Density of states near the Fermi level and elastic constant C44, computed for crystals that contain iridium

For 7 crystals that contain iridium, this entry gives density of states near the Fermi level and elastic constant C44 as obtained from LDA calculations in SIESTA.

\begin{tabular}{lrrr}
\hline
crystal & structure & DOS within 0.2 eV of the Fermi level (states/eV per atom) & C44 (GPa) \\
\hline
Ir2P & antifluorite & 0.3 & 57 \\
Sr2TiIrO6 & P4/mmm & 0.4 & 88 \\
IrSn2 & fluorite & 0.4 & 32 \\
IrO2 & rutile & 0.4 & 116 \\
NbIr & P4/mmm & 0.8 & 163 \\
ScIr3 & Cu3Au type & 1.0 & 200 \\
PdIr3 & Cu3Au type & 1.5 & 200 \\
\hline
\end{tabular}

A higher elastic constant C44 goes, on the whole, with a higher density of states near the Fermi level. Compared with IrSn2, Ir2P has a higher elastic constant C44, 57 GPa against 32 GPa. Even so, its density of states near the Fermi level of 0.3 states/eV per atom is lower than that of IrSn2, 0.4 states/eV per atom.